Table of work function and net spin moment per atom, films with (001) faces

We calculated work function and net spin moment per atom for 7 films with (001) faces. The runs used PBEsol in VASP 6.6.1. Results are in the table.

| crystal | crystal structure | film | work function (eV) | net moment per atom (μB) |
|---|---|---|---|---|
| CrAl2FeGe2(001) | P-4m2 | 5.7 Å | 4.46 | 0.60 |
| EuTe(001) | rock salt | 6.4 Å | 3.10 | 3.50 |
| Fe2CoO3(001) | – | 13 Å, Fe at the surface | 4.04 | 1.83 |
| MnAu2(001) | I4/mmm | 8.7 Å | 4.93 | 1.47 |
| Co(001) | Fd-3m | 7.5 Å | 4.50 | 1.73 |
| Fe2MoB4(001) | Immm | 18.7 Å | 4.70 | 0.28 |
| Co2Si(001) | Pnma | 13.9 Å | 4.74 | 0.26 |

Sorting by net spin moment per atom roughly reverses the order by work function. A larger net spin moment per atom mostly means a smaller work function. MnAu2(001) and Fe2MoB4(001) do not fit. With 1.47 μB against 0.28 μB, MnAu2(001) has the larger net spin moment per atom. Its work function, 4.93 eV, is nonetheless larger than that of Fe2MoB4(001), 4.70 eV. MnAu2(001) has the largest work function in the table, at 4.93 eV. EuTe(001) has the smallest, at 3.10 eV.